## Table of band gap and density for crystals of space group Imm2 that contain oxygen

The table lists the band gap and density of 12 crystals of space group Imm2 that contain oxygen, calculated with r2SCAN in VASP 6.6.1.

```
crystal       band gap (eV)  density (g/cm³)
ScGa2InO6              2.93              5.8
TiSiO4                 4.41              1.8
Na3PN2O6               2.71              2.2
Mg2Cu3O5               0.00              4.6
ZrSnPb2O6              3.24              8.4
HfIn2Cu2SnO8           0.00              7.2
Nb2VSnO8               0.00              5.7
HfAl2Cu2SnO8           0.00              6.5
Cd3Cu4O7               0.00              7.2
TiWSi2O8               0.00              6.2
LuTaO4                 2.67              9.0
HfGa2Cu2SnO8           0.00              7.1
```

The values of band gap scatter without a clear dependence on density. Of all entries, LuTaO4 has the highest density, at 9.0 g/cm³, and TiSiO4 the lowest density, at 1.8 g/cm³. The density increases steadily down the group: HfAl2Cu2SnO8 6.5 g/cm³, HfGa2Cu2SnO8 7.1 g/cm³, HfIn2Cu2SnO8 7.2 g/cm³.